The table below lists the lattice parameter a and density of 8 crystals of space group R32 that contain sulfur, as calculated with PET-MAD-S 1.6 in UPET. The mean atomic mass in the table is not a result of the calculations. It follows directly from the chemical formula.

| crystal | a (Å) | mean atomic mass (u) | density (g/cm³) |
|---|---|---|---|
| Zr3Te2S | 6.4022 | 93.5 | 6.98 |
| In4Se3S3 | 6.7587 | 79.2 | 5.49 |
| Zr3TeS2 | 6.2163 | 77.6 | 6.38 |
| Zr2CdHgS6 | 6.6542 | 68.8 | 5.06 |
| GaInS3 | 6.3889 | 56.1 | 4.62 |
| Ni3S2 | 5.6673 | 48.0 | 6.07 |
| AlInS3 | 6.3354 | 47.6 | 4.02 |
| Na2Nb3S6 | 5.8794 | 47.0 | 3.97 |

A general tendency may be observed here: the larger the lattice parameter a, the higher, as a rule, the mean atomic mass. Consider, as a counterexample, GaInS3 and Zr3TeS2. The lattice parameter a is 6.3889 Å for GaInS3 and 6.2163 Å for Zr3TeS2, whereas the mean atomic mass is 56.1 u and 77.6 u, so the mean atomic mass of GaInS3 is lower despite its larger lattice parameter a. Averaged over the 3 crystals that contain indium, the lattice parameter a is 6.4943 Å. For the remaining crystals the mean is 6.1639 Å.